**Computed longitudinal speed of sound and elastic constant C44 in crystals that contain lead**

Here I collect 8 crystals that contain lead together with their longitudinal speed of sound and elastic constant C44. All values come from my own optB88-vdW calculations in CP2K 2026.2.

| crystal | structure | longitudinal speed of sound (km/s) | C44 (GPa) |
|---|---|---|---|
| HgPbTe2 | R-3m | 2.60 | 13 |
| YPb3 | Cu3Au type | 2.37 | 15 |
| SnPbTeS | P4/mmm | 3.48 | 16 |
| PbSe | rock salt | 3.26 | 17 |
| CdPbAs2 | I-42d | 3.21 | 23 |
| PbZrO3 | cubic perovskite | 5.87 | 70 |
| SnPbO3 | cubic perovskite | 5.28 | 82 |
| HfPbO3 | cubic perovskite | 5.40 | 82 |

Broadly, I see elastic constant C44 and longitudinal speed of sound rising and falling together here, in the sense that a higher elastic constant C44 tends to come with a higher longitudinal speed of sound. Compare CdPbAs2 and SnPbTeS. The elastic constant C44 is 23 GPa for CdPbAs2 and 16 GPa for SnPbTeS, the longitudinal speed of sound 3.21 km/s and 3.48 km/s. Here the crystal with the higher elastic constant C44 has the lower longitudinal speed of sound, contrary to the trend.